# Crystals that contain palladium: calculated net spin moment per atom, volume per atom, density of states near the Fermi level and degree of spin polarisation near the Fermi level

Using VASP 6.6.1 at the PBE level, I obtained the net spin moment per atom, volume per atom, density of states near the Fermi level and degree of spin polarisation near the Fermi level for 9 crystals that contain palladium, as tabulated below.

```
crystal            net moment per atom (μB)  volume per atom (Å³)  DOS within 0.2 eV of the Fermi level (states/eV per atom)  degree of spin polarisation (%)
CoPd (P4/mmm)                          1.11                13.294                                                       1.26                             77.4
Co2PdPt (I4/mmm)                       1.13                13.384                                                       1.22                             70.9
MnCoNi3Pd3 (P4mm)                      1.05                13.012                                                       1.09                             64.8
FeNiPdPt (Cmmm)                        1.06                13.690                                                       1.04                             52.4
Co3PdPt2 (P3m1)                        1.06                13.541                                                       1.01                             62.9
TiFe2Pd (P4mm)                         1.08                13.648                                                       0.82                             59.4
FePd3 (Pmmm)                           1.01                14.666                                                       0.78                             50.7
Fe3Co2Pd (P4/mmm)                      2.02                12.280                                                       0.70                             58.7
FePd3 (Pmmn)                           1.02                14.676                                                       0.66                             50.1
```

Of all entries, FePd3 (Pmmn) has the largest volume per atom (14.676 Å³) and Fe3Co2Pd the smallest (12.280 Å³). Across the table, the degree of spin polarisation near the Fermi level and the volume per atom broadly move in opposite directions. An exception: Co2PdPt has a higher degree of spin polarisation near the Fermi level than Fe3Co2Pd (70.9 % against 58.7 %), yet its volume per atom of 13.384 Å³ is larger than the 12.280 Å³ of Fe3Co2Pd.